# Calculated band gaps of crystals that contain sulfur

Calculations with GLLB-SC in GPAW 26.7.0 gave the band gaps of 10 crystals that contain sulfur. The table shows the results. The geometries come from an earlier relaxation with r2SCAN. The column for mean atomic mass does not come from the calculations. It is taken from the formula.

| crystal | structure | mean atomic mass (u) | band gap (eV) |
|---|---|---|---|
| Mg3Zn4HgS8 | R3m | 49.47 | 3.3 |
| MgCdSeS | P3m1 | 61.94 | 3.2 |
| MgCdSeS | Pmm2 | 61.94 | 3.2 |
| Cd2Bi2S4IBr | Cm | 97.78 | 3.1 |
| TiS2 | I-42d | 37.33 | 2.7 |
| ZrGeSn2Se4S4 | C2 | 70.45 | 2.7 |
| ZnCdHgS3 | C2 | 79.09 | 1.6 |
| SnPbSeS | Amm2 | 109.24 | 1.4 |
| CdPb3Te2S2 | R-3m | 131.67 | 1.3 |
| Pb3Te2S | I4/mmm | 151.48 | 0.9 |

Mg3Zn4HgS8 has the largest band gap in the table, 3.3 eV. Pb3Te2S has the smallest, 0.9 eV. There is an inverse trend between the band gap and the mean atomic mass. Crystals with a larger band gap mostly show a lower mean atomic mass.

An exception is MgCdSeS (P3m1). Its band gap of 3.2 eV is larger than the 2.7 eV of TiS2. Its mean atomic mass of 61.94 u is higher than the 37.33 u of TiS2. Crystals that contain lead number 3. On average their band gap is 1.2 eV, against 2.8 eV for the others. Not all of these crystals may be possible to make. The calculations do not settle this, and some exist only on paper.